This table gives calculated formation energy, band gap and mean nearest-neighbour distance of 8 crystals that contain beryllium. The calculations were done with PW91 in SIESTA.

```
crystal             formation energy (eV/atom)  band gap (eV)  mean nearest-neighbour distance (Å)
Be4CdS5 (R3m)                           −0.943            1.9                                 2.14
Be2HgSeS2 (Imm2)                        −0.667            1.2                                 2.21
La2BeAs2Te (P-6m2)                      −0.880            1.2                                 2.59
Y2BeAs2Te (P-6m2)                       −0.861            0.9                                 2.51
ZnBe2Cd4HgSe8 (Cm)                      −0.555            0.8                                 2.45
Be12Ni (I4/mmm)                          0.001            0.0                                 2.12
BeSiN2 (P-6m2)                          −0.287            0.0                                 1.70
Be12Pt (I4/mmm)                         −0.106            0.0                                 2.15
```

For most crystals, the larger the band gap, the lower the formation energy. Compare Be2HgSeS2 and Y2BeAs2Te. With 1.2 eV, the band gap of Be2HgSeS2 is larger than the 0.9 eV of Y2BeAs2Te, yet its formation energy, −0.667 eV/atom, is higher than −0.861 eV/atom. As is usual for PW91, the calculated band gaps are likely smaller than measured ones.